Crystals that contain yttrium: calculated minimum direct gaps

For 10 crystals that contain yttrium we calculated the minimum direct gaps with rSCAN, using GPAW, and the results are collected in the table below. We took structures that had already been relaxed with PBE. The mean atomic mass needs no calculation, as it follows from the formula alone.

```
crystal           minimum direct gap (eV)  mean atomic mass (u)
Y2O3 (P-3m1)                        5.086                    45
Y2HfTiO7 (Cm)                       4.771                    47
Y2SO2 (P-3m1)                       3.757                    48
YAl3N4 (Pm)                         3.486                    28
YScInN3 (P3m1)                      2.445                    48
YCuS2 (I-42d)                       1.767                    54
YGa6InN8 (P-42m)                    1.696                    46
YGaN2 (P3m1)                        1.392                    47
YSc2InN4 (I-4m2)                    1.193                    44
YN (rock salt)                      1.003                    51
```

The largest minimum direct gap in the table belongs to Y2O3, at 5.086 eV, while YN has the smallest, at 1.003 eV. Within this table, the mean atomic mass and the minimum direct gap show no clear relation to each other.